**Density and lattice parameter a of crystals of space group P-6m2 that contain iodine**

We report here the density and lattice parameter a of 6 crystals of space group P-6m2 that contain iodine, each calculated with rev-vdW-DF2 in VASP 6.6.1. Not all of these crystals are necessarily accessible, since calculations of this kind do not address whether they can be made, and some exist only on paper.

| crystal | density (g/cm³) | a (Å) |
|---|---|---|
| WMoP2I2 | 8.0 | 3.399 |
| ScInAsI | 4.7 | 4.005 |
| WMoSb2I2 | 8.8 | 3.398 |
| WMoBi2I2 | 10.2 | 3.428 |
| Ga2SbI | 4.7 | 4.065 |
| NbAsI | 7.0 | 3.506 |

A larger lattice parameter a mostly goes together with a lower density. For WMoBi2I2 and WMoP2I2, the trend does not hold: the lattice parameter a is 3.428 Å for WMoBi2I2 and 3.399 Å for WMoP2I2, whereas the density is 10.2 g/cm³ and 8.0 g/cm³, respectively, so the density of WMoBi2I2 is higher.